## Fermi velocity, density of states near the Fermi level, Debye temperature and maximum zone-centre phonon frequency without LO shift of crystals of two elements

All values below are calculated results, not measurements: Fermi velocity, density of states near the Fermi level, Debye temperature and maximum zone-centre phonon frequency without LO shift of 12 crystals of two elements, obtained with r2SCAN using VASP 6.6.1.

| crystal | mean Fermi velocity (×10⁵ m/s) | DOS within 0.2 eV of the Fermi level (states/eV per atom) | elastic Debye temperature (K) | max. phonon at Γ, no LO shift (cm⁻¹) |
|---|---|---|---|---|
| YCu (CsCl type) | 6.1 | 0.6 | 294.6 | 147 |
| Ga2Pd (antifluorite) | 11.6 | 0.4 | 189.0 | 178 |
| HfCo (CsCl type) | 5.6 | 0.4 | 345.0 | 182 |
| LuGa3 (Cu3Au type) | 8.3 | 0.4 | 292.0 | 186 |
| InPd3 (Cu3Au type) | 3.7 | 0.8 | 261.4 | 196 |
| AlP (rock salt) | 6.4 | 0.3 | 566.8 | 224 |
| InC (rock salt) | 8.0 | 0.5 | 402.0 | 350 |
| ThN (rock salt) | 7.4 | 0.5 | 357.3 | 359 |
| TaSi (rock salt) | 7.0 | 0.5 | 360.0 | 361 |
| TiN (rock salt) | 7.3 | 0.4 | 956.7 | 525 |
| MoC (WC type) | 5.8 | 0.2 | 816.3 | 605 |
| TaN (wurtzite) | 2.8 | 0.2 | 358.7 | 660 |

The Debye temperature of TiN is the highest in the set (956.7 K), and that of Ga2Pd is the lowest (189.0 K). There is a positive tendency between maximum zone-centre phonon frequency without LO shift and Debye temperature. Where the maximum zone-centre phonon frequency without LO shift is higher, the Debye temperature is mostly higher too. The tendency breaks for TaN and AlP. Although the maximum zone-centre phonon frequency without LO shift of TaN (660 cm⁻¹) is higher than that of AlP (224 cm⁻¹), the Debye temperature of TaN (358.7 K) is lower than that of AlP (566.8 K). Another case of this kind concerns InPd3 and YCu. Of the two, InPd3 has the higher maximum zone-centre phonon frequency without LO shift, 196 cm⁻¹ as opposed to 147 cm⁻¹, whereas its Debye temperature is lower: 261.4 K against 294.6 K for YCu.